### Table of minimum direct gap, electron affinity and surface energy for films with (010) faces that contain selenium

The table lists the minimum direct gap, electron affinity and surface energy of 10 films with (010) faces that contain selenium, calculated with PBEsol in VASP.

| crystal | crystal structure | film | minimum direct gap (eV) | electron affinity (eV) | surface energy (J/m²) |
|---|---|---|---|---|---|
| Ge5Te2Se2S(010) | Cm | 8.0 Å | 0.7 | 4.129 | 0.30 |
| GaAgSeS(010) | Cc | 4.1 Å | 2.5 | 3.776 | 0.32 |
| Sb2Te2Se(010) | C2/m | 4.2 Å | 1.2 | 3.592 | 0.24 |
| Cd4TeSeS2(010) | Cm | 4.3 Å | 2.3 | 3.614 | 0.26 |
| Sb2TeSeS(010) | P2_1/m | 8.1 Å | 1.3 | 3.840 | 0.29 |
| KSeCN(010) | Pbcm | 6.7 Å | 3.8 | 1.951 | 0.16 |
| Cd4HgTe4Se(010) | Imm2 | 11.4 Å | 0.8 | 4.406 | 0.29 |
| SnPb2TeSe2(010) | Imm2 | 6.2 Å | 0.9 | 3.345 | 0.16 |
| Ge4Te2SeS(010) | Cm | 4.0 Å | 0.7 | 4.030 | 0.26 |
| GaCuTeSe(010) | Cc | 8.2 Å | 1.1 | 4.027 | 0.39 |

Where the electron affinity is larger, the surface energy is mostly higher too. Compare Cd4HgTe4Se(010) and GaCuTeSe(010): the electron affinity is 4.406 eV for Cd4HgTe4Se(010) and 4.027 eV for GaCuTeSe(010), while the surface energy is 0.29 J/m² and 0.39 J/m². So the crystal with the larger electron affinity here has the lower surface energy.

Ge4Te2SeS(010) compared with GaAgSeS(010) gives a second exception. Its electron affinity is larger (4.030 eV against 3.776 eV), and its surface energy is nevertheless lower (0.26 J/m² against 0.32 J/m²). Ge4Te2SeS(010) and GaCuTeSe(010) have nearly the same electron affinity, 4.030 eV and 4.027 eV, but clearly different surface energies, 0.26 J/m² and 0.39 J/m².